# Computed minimum optical phonon frequency and Debye temperature for crystals of four elements

Calculations with PET-OMAD-S in UPET provided the minimum optical phonon frequency and Debye temperature of 13 crystals of four elements, which are listed in the table below. The mean atomic mass follows from the chemical formula, so it does not depend on the calculations.

| crystal | structure | min. optical phonon at Γ (cm⁻¹) | elastic Debye temperature (K) | mean atomic mass (u) |
|---|---|---|---|---|
| Sc3GaIn3N7 | R3m | 65.77 | 598.7 | 46.22 |
| Al4SbAs2P | P-42m | 77.35 | 360.2 | 51.31 |
| Ti2TaMoSi4 | Pmm2 | 119.28 | 404.6 | 60.62 |
| TaNbW2O8 | Cmm2 | 127.39 | 517.9 | 64.13 |
| Al3NiPtRh | P4mm | 79.18 | 351.1 | 72.94 |
| Mg2Zn2Te3S | Pm | 32.65 | 216.8 | 74.28 |
| Ge4SnTe2S3 | R3m | 35.20 | 212.9 | 76.06 |
| Ge6Sn2TeSe7 | Pm | 51.59 | 230.4 | 84.60 |
| ZnIn4As4S | R3m | 30.15 | 236.7 | 85.64 |
| GaCdSbSe | R3m | 37.41 | 210.7 | 95.72 |
| HfWCN | P3m1 | 124.17 | 510.3 | 97.09 |
| ZnBeHgTe3 | P3m1 | 18.11 | 182.1 | 109.63 |
| CdHg2Se2S | Cmc2_1 | 20.10 | 155.3 | 117.27 |

- For most pairs of crystals, the one with the higher minimum optical phonon frequency also has the higher Debye temperature.
- Ti2TaMoSi4 and Sc3GaIn3N7 run against this tendency. Ti2TaMoSi4 has the higher minimum optical phonon frequency of the two (119.28 cm⁻¹ and 65.77 cm⁻¹), while its Debye temperature is lower (404.6 K and 598.7 K).
- A further exception is GaCdSbSe against ZnIn4As4S: its minimum optical phonon frequency is higher (37.41 cm⁻¹ against 30.15 cm⁻¹), yet its Debye temperature is lower (210.7 K against 236.7 K).
- Among these crystals, Sc3GaIn3N7 has the highest Debye temperature, at 598.7 K, and CdHg2Se2S the lowest, at 155.3 K.
- Averaged over the 4 crystals that contain sulfur, the Debye temperature is 205.4 K. For the remaining crystals the mean is 374.0 K.